The table below lists the c-axis thermal expansion coefficient at 300 K, elastic constant C11, bulk modulus and volume per atom of 17 crystals of space group R-3m, all calculated with PET-OMAD-S in UPET.

| crystal | c-axis thermal expansion coefficient at 300 K (×10⁻⁶/K) | C11 (GPa) | bulk modulus (GPa) | volume per atom (Å³) |
|---|---|---|---|---|
| LiYTe2 | 22 | 66.85 | 29.77 | 27.5 |
| NaHF2 | 1 | 40.84 | 31.21 | 12.1 |
| Ca2PBr | 37 | 77.61 | 36.43 | 26.1 |
| KBiS2 | 20 | 77.04 | 39.73 | 26.6 |
| NaBiS2 | 35 | 84.24 | 41.87 | 23.5 |
| Sr2IN | 1 | 89.78 | 43.57 | 26.0 |
| Mg2PI | 30 | 103.73 | 46.48 | 23.1 |
| InTlS2 | 37 | 87.80 | 52.66 | 23.4 |
| NaTiS2 | 12 | 124.97 | 63.54 | 17.5 |
| KTlO2 | 27 | 135.39 | 77.78 | 15.6 |
| KLaO2 | 9 | 207.64 | 97.87 | 18.0 |
| LiGaO2 | 16 | 325.86 | 130.74 | 8.8 |
| GaAgO2 | 4 | 233.21 | 147.59 | 11.9 |
| Al4C3 | 6 | 310.33 | 161.57 | 11.5 |
| YScIn2N4 | 9 | 331.05 | 175.87 | 12.6 |
| Sc2GaInN4 | 9 | 361.84 | 196.97 | 11.1 |
| ZrHfN2 | 1 | 431.69 | 252.81 | 11.6 |

At the top end of the elastic constant C11 range sits ZrHfN2 with 431.69 GPa, and at the bottom end sits NaHF2 with 40.84 GPa. Crystals with a higher elastic constant C11 tend to have a higher bulk modulus as well, though there are exceptions. Exceptions exist. For LiYTe2, the elastic constant C11 is 66.85 GPa and the bulk modulus 29.77 GPa, for NaHF2 they are 40.84 GPa and 31.21 GPa, so the elastic constant C11 of LiYTe2 is higher while its bulk modulus is lower. A mean elastic constant C11 of 303.59 GPa applies to the 4 crystals that contain nitrogen, against 144.27 GPa for all other entries.